### Band gap, electron affinity and ionisation energy of films that contain nitrogen

This table covers 7 films that contain nitrogen. The columns give band gap, electron affinity and ionisation energy, calculated with PBE using CP2K 2026.2. Before these calculations, the structures had been relaxed with LDA.

| crystal | crystal structure | film | band gap (eV) | electron affinity (eV) | ionisation energy (eV) |
|---|---|---|---|---|---|
| NaCNO(11-20) | R3m | 3.5 Å | 5.034 | 1.6 | 6.60 |
| Si2GeN4(010) | P2_1/m | 4.4 Å | 0.705 | 5.2 | 5.94 |
| AlN(10-10) | wurtzite | 10.7 Å | 2.824 | 2.8 | 5.67 |
| Ge3N4(0001) | P6_3/m | 6.1 Å | 1.241 | 4.9 | 6.16 |
| GaInAsN(11-20) | R3m | 5.6 Å | 0.317 | 4.6 | 4.94 |
| ScGaN2(11-20) | R-3m | 7.7 Å | 0.808 | 3.1 | 3.89 |
| ScInN2(100) | C2/m | 20.4 Å | 1.672 | 2.4 | 4.11 |

Sorting by the electron affinity roughly sorts the crystals by the band gap in reverse. The tendency does not hold for Si2GeN4(010) and GaInAsN(11-20). Si2GeN4(010) has a larger electron affinity (5.2 eV vs. 4.6 eV). Its band gap is nonetheless larger (0.705 eV vs. 0.317 eV).